In this example we consider 19 crystals of the CsCl type. For each of them the product of resistivity and mean free path and density of states near the Fermi level were calculated at the PBE level using FLEUR MaX-R8.1, and the results are collected in the following table. All structures had been relaxed beforehand, using PBEsol.

```
crystal  resistivity × mean free path (×10⁻¹⁶ Ω m²)  DOS within 0.2 eV of the Fermi level (states/eV per atom)
RuSi                                           17.2                                                       0.12
OsSi                                           15.2                                                       0.14
HfOs                                           22.3                                                       0.18
AlRh                                           17.0                                                       0.26
ZrRu                                           15.7                                                       0.30
InPd                                            8.9                                                       0.34
AlNi                                            7.3                                                       0.42
LuAu                                           11.4                                                       0.48
CaTl                                           11.7                                                       0.49
TaMo                                            6.6                                                       0.58
NbMo                                            6.2                                                       0.58
GaCo                                           14.0                                                       0.58
ScPt                                            7.2                                                       0.61
CaCd                                           10.6                                                       0.64
AlRu                                            5.5                                                       0.77
LuMg                                           10.2                                                       1.10
TaNb                                            4.0                                                       1.45
VRu                                             5.0                                                       1.52
NbV                                             3.6                                                       1.79
```

When we compare density of states near the Fermi level and product of resistivity and mean free path, we find that they tend to move in opposite directions: a higher density of states near the Fermi level mostly goes with a smaller product of resistivity and mean free path. The trend does not hold for GaCo and InPd. Although the density of states near the Fermi level of GaCo is higher (0.58 states/eV per atom compared with 0.34 states/eV per atom), its product of resistivity and mean free path of 14.0 ×10⁻¹⁶ Ω m² is larger than the 8.9 ×10⁻¹⁶ Ω m² of InPd. If we separate the 3 crystals that contain niobium from the rest, we find an average product of resistivity and mean free path of 4.6 ×10⁻¹⁶ Ω m² for this group and 11.6 ×10⁻¹⁶ Ω m² for the remaining crystals.